These 9 crystals of space group R32 that contain silicon are listed with their formation energy and density, which we calculated with PBEsol in GPAW 26.7.0.

| crystal | formation energy (eV/atom) | density (g/cm³) |
|---|---|---|
| SiO2 | −2.75 | 2.035 |
| MgSiO3 | −2.69 | 3.793 |
| Ba3SrSi8 | −0.41 | 4.115 |
| ZnSiO3 | −2.11 | 5.256 |
| CdSiO3 | −1.87 | 6.125 |
| Nb3V3Si2 | −0.42 | 6.989 |
| Nb3Cr3Si2 | −0.35 | 7.426 |
| Hf3Nb3Si2 | −0.32 | 10.307 |
| Ta3Nb3Si2 | −0.36 | 11.206 |

- Crystals with a higher formation energy tend to have a higher density as well, though not in every case.
- Ba3SrSi8 breaks this: its formation energy is higher than that of CdSiO3, −0.41 eV/atom against −1.87 eV/atom, yet its density is lower, 4.115 g/cm³ against 6.125 g/cm³.
- Looking at density, the range runs from 2.035 g/cm³ for SiO2 up to 11.206 g/cm³ for Ta3Nb3Si2.
- For the 4 crystals that contain niobium, the mean density comes to 8.982 g/cm³. The others average 4.265 g/cm³.